The formation energy, effective electron mass and minimum direct gap of 17 crystals that contain gallium were determined by r2SCAN calculations in the unnamed plane-wave code and are presented below. Values of the mean atomic mass follow from the formula of each crystal and are not calculation results.

| crystal | structure | formation energy (eV/atom) | electron mass (mₑ) | mean atomic mass (u) | minimum direct gap (eV) |
|---|---|---|---|---|---|
| GaIn5P6 | P31m | -0.388 | 0.09 | 69.1 | 1.181 |
| Ga4In3P7 | R3m | -0.421 | 0.11 | 60.0 | 1.203 |
| Ga2AgAsSe2 | I-4m2 | -0.491 | 0.06 | 80.0 | 0.353 |
| Ga3CuP2Se2 | P-4m2 | -0.542 | 0.11 | 61.6 | 0.849 |
| GaN | wurtzite | -0.654 | 0.18 | 41.9 | 2.351 |
| YAlGa2N4 | R3m | -0.768 | 0.39 | 38.9 | 1.807 |
| ScGaCu2S4 | I-42m | -1.045 | 0.87 | 46.3 | 1.385 |
| YSc3Ga2N6 | P3m1 | -1.409 | 0.33 | 37.3 | 1.262 |
| Ga3InO6 | R3 | -1.985 | 0.23 | 42.0 | 3.055 |
| Ga2MoO6 | P4_2/mnm | -2.011 | 0.69 | 36.8 | 1.007 |
| AlGaIn2O6 | P-6m2 | -2.258 | 0.26 | 42.2 | 2.825 |
| NbGaO4 | P2/c | -2.567 | 1.08 | 37.8 | 3.718 |
| AlGaO3 | R3 | -2.610 | 0.35 | 28.9 | 4.944 |
| AlGaO3 | R3c | -2.685 | 0.35 | 28.9 | 4.899 |
| ScAlGa2O6 | R3 | -2.790 | 0.39 | 30.7 | 4.882 |
| Y2GaInO6 | P-6m2 | -2.908 | 0.41 | 45.8 | 3.178 |
| Sc2AlGaO6 | P-6m2 | -3.266 | 0.58 | 28.3 | 4.040 |

The data indicate an inverse tendency: where the formation energy is higher, the effective electron mass is mostly smaller. One departure from the trend concerns ScGaCu2S4 and AlGaO3 (R3c): the formation energy of ScGaCu2S4 is higher (-1.045 eV/atom versus -2.685 eV/atom), yet its effective electron mass (0.87 mₑ) is larger than that of AlGaO3 (R3c) (0.35 mₑ). Similarly, YAlGa2N4 and AlGaIn2O6 depart from the trend: although the formation energy of YAlGa2N4 is higher (-0.768 eV/atom compared with -2.258 eV/atom), its effective electron mass is larger (0.39 mₑ versus 0.26 mₑ). The formation energy of Ga3InO6 (-1.985 eV/atom) is close to that of Ga2MoO6 (-2.011 eV/atom), whereas their effective electron mass values, 0.23 mₑ and 0.69 mₑ, are distinctly different.